### Crystals of space group Pm-3m compared by density and volume per atom

For 6 crystals of space group Pm-3m we tabulate the density and volume per atom. These are computed results, obtained with PBE using GPAW. Unlike the other columns, the mean atomic mass is fixed by the formula and was not computed.

```
crystal   density (g/cm³)  volume per atom (Å³)  mean atomic mass (u)
Co3SnC              8.955                 11.40                    62
ScZr3N4             6.546                 11.88                    47
YGa3N4              6.431                 11.43                    44
Ag4Br3Cl            6.047                 24.26                    88
Sc3PbB              5.722                 20.48                    71
Na3AgO              3.151                 20.32                    39
```

There is a tendency, rather than a strict rule, for a higher density to accompany a smaller volume per atom. Compare Ag4Br3Cl with Na3AgO. The density is 6.047 g/cm³ for Ag4Br3Cl and 3.151 g/cm³ for Na3AgO, so Ag4Br3Cl has the higher density, but its volume per atom is larger: 24.26 Å³ against 20.32 Å³. The heavier atoms of Ag4Br3Cl account for its higher density compared with Na3AgO, despite its larger volume per atom. Density equals mean atomic mass over volume per atom, and the masses are 88 u and 39 u respectively. Of the crystals listed, Ag4Br3Cl has the largest volume per atom (24.26 Å³) and Co3SnC the smallest (11.40 Å³). Densities from PBE are usually slightly too low, because the volumes it gives are slightly larger than measured.